Below are 12 point defects in crystals that contain aluminium with their density of states near the Fermi level, maximum shift of a host atom and outward shift of the neighbours. All values were calculated with PBE in VASP 6.6.1.

| crystal | crystal structure | defect | DOS within 0.4 eV of the Fermi level (states/eV per atom) | max. shift of a host atom (Å) | mean outward shift of neighbours (Å) |
|---|---|---|---|---|---|
| AlGa2Sb2P | P3m1 | Sb vacancy (next to 4 Ga), cell of 23 atoms | 0.161 | 0.41 | -0.21 |
| MgAlAg2 | Heusler | Mg vacancy, cell of 31 atoms | 0.252 | 0.17 | -0.17 |
| Al2PtIr | P4/mmm | Ir-on-Al antisite, cell of 32 atoms | 0.278 | 0.18 | 0.01 |
| Al5CuMo2 | P4/mmm | Al-on-Mo antisite (next to 12 Al), cell of 32 atoms | 0.296 | 0.16 | 0.04 |
| Al3Cu2 | P-3m1 | Al-on-Cu antisite, cell of 30 atoms | 0.321 | 0.14 | 0.05 |
| Al5Ni2 | P6_3/mmc | Al vacancy (next to 8 Al and 3 Ni), cell of 27 atoms | 0.334 | 0.15 | -0.03 |
| Ti3Nb3Al2C4 | P-3m1 | Ti-on-Al antisite, cell of 48 atoms | 0.385 | 0.03 | 0.01 |
| NbAlRu2 | P4/mmm | Ru-on-Nb antisite, cell of 32 atoms | 0.397 | 0.13 | 0.03 |
| AlInSbP | R3m | Sb-on-P antisite, cell of 28 atoms | 0.401 | 0.32 | 0.31 |
| Al4CuRh | I422 | Al-on-Cu antisite, cell of 24 atoms | 0.426 | 0.12 | 0.07 |
| AlMo6Si | Pm-3 | Mo-on-Al antisite, cell of 32 atoms | 0.583 | 0.02 | 0.01 |
| Ti4AlMo2Sn | R-3m | Ti-on-Sn antisite, cell of 32 atoms | 0.854 | 0.08 | -0.08 |

The density of states near the Fermi level is highest for the Ti-on-Sn antisite in Ti4AlMo2Sn, at 0.854 states/eV per atom, and lowest for the Sb vacancy in AlGa2Sb2P, at 0.161 states/eV per atom. If you compare two crystals, the one with the larger maximum shift of a host atom usually has the lower density of states near the Fermi level. The Sb-on-P antisite in AlInSbP has a larger maximum shift of a host atom than the Al-on-Cu antisite in Al3Cu2 (0.32 Å against 0.14 Å), but its density of states near the Fermi level, 0.401 states/eV per atom, is higher than that of the Al-on-Cu antisite in Al3Cu2, 0.321 states/eV per atom. The same happens with the Al-on-Cu antisite in Al4CuRh and the Ti-on-Al antisite in Ti3Nb3Al2C4. The Al-on-Cu antisite in Al4CuRh has the larger maximum shift of a host atom, at 0.12 Å compared with 0.03 Å, and yet its density of states near the Fermi level is higher, at 0.426 states/eV per atom compared with 0.385 states/eV per atom for the Ti-on-Al antisite in Ti3Nb3Al2C4. The mean density of states near the Fermi level is 0.578 states/eV per atom for the 3 crystals that contain molybdenum and 0.328 states/eV per atom for all the others.